### Density and volume per atom for elemental crystals: calculated values

Below, the density and volume per atom are listed for 9 elemental crystals. These values were obtained from calculations with BLYP in GPAW.

| crystal | density (g/cm³) | volume per atom (Å³) |
|---|---|---|
| C (P6_3/mmc) | 3.4 | 5.8 |
| C (diamond) | 3.4 | 5.8 |
| Y (hcp) | 4.4 | 33.8 |
| Ge (P6_3/mmc) | 4.7 | 25.5 |
| Te (Pm-3m) | 5.9 | 35.6 |
| Cu (fcc) | 8.3 | 12.7 |
| Ta (bcc) | 16.0 | 18.8 |
| W (fcc) | 18.0 | 17.0 |
| Ir (fcc) | 21.1 | 15.1 |

No clear relation between the density and the volume per atom can be seen in this table. For the density, the mean atomic mass (in u) is divided by the volume per atom (in Å³), and the quotient is multiplied by 1.6605 to obtain g/cm³.